Using VASP 6.6.1 with r2SCAN, we obtained the maximum atomic spin moment and gap between filled and empty levels of 6 chlorine-doped crystals, listed in the table below.

```
crystal,crystal structure,defect,max. spin moment of an atom (μB),gap between filled and empty levels (eV)
Na2MgC2O6,R-3,"Cl-doped, cell of 44 atoms",0.3,2.52
MgCu2SiSe4,Pmn2_1,"Cl-doped, cell of 32 atoms",0.2,0.69
SiN2,Pa-3,"Cl-doped, cell of 48 atoms",0.3,0.30
GeNi2O4,spinel,"Cl-doped, cell of 56 atoms",1.7,0.27
LuScSi2O7,C2,"Cl-doped, cell of 33 atoms",0.6,0.08
BN,wurtzite,"Cl-doped, cell of 72 atoms",0.2,0.00
```

The gap between filled and empty levels is largest for Cl-doped Na2MgC2O6 at 2.52 eV and smallest for Cl-doped BN at 0.00 eV. We find no clear link between the gap between filled and empty levels and the maximum atomic spin moment for this set of crystals.